Crystals that contain copper: formation energy and elastic constant C12

We worked through 15 crystals that contain copper in UPET 0.3.1, computing the formation energy and elastic constant C12 of each with PET-MAD-S 1.6, and the results went into the table below.

```
crystal             formation energy (eV/atom)  C12 (GPa)
Cu3W4 (P6/mmm)                           0.319        187
ZnCu (CsCl type)                        -0.124        113
CuBiN2 (I-42d)                           0.828        113
Cu2AuBi (F-43m)                          0.309        105
Cu4PdSn (F-43m)                         -0.056        104
ScAl8Cu4 (I4/mmm)                       -0.303         73
ZrZnCu2Se4 (I-42m)                      -0.764         68
Sc2CuAg (P4mm)                          -0.168         65
TiAl2Cu (P-6m2)                         -0.204         64
Al2CuAgS4 (I-4)                         -0.951         63
Cu4Br3Cl (Pm-3m)                        -0.301         58
InCuSn2P4 (I-4)                         -0.184         54
Ca2Cu2AsP (P-6m2)                       -0.974         44
LaCuPCl (R3m)                           -1.073         25
Cu3Br4F2 (I4/mmm)                       -0.846         20
```

Looking down the formation energy column, CuBiN2 came out on top with 0.828 eV/atom, while LaCuPCl was at the other end with -1.073 eV/atom. Crystals whose formation energy was higher usually had an elastic constant C12 that was higher as well, with some exceptions. An exception we marked was InCuSn2P4. Its formation energy of -0.184 eV/atom was higher than the -0.764 eV/atom of ZrZnCu2Se4, but its elastic constant C12 of 54 GPa came out lower than the 68 GPa of ZrZnCu2Se4. When we split the table, the 3 crystals that contain phosphorus averaged a formation energy of -0.744 eV/atom and the rest one of -0.188 eV/atom.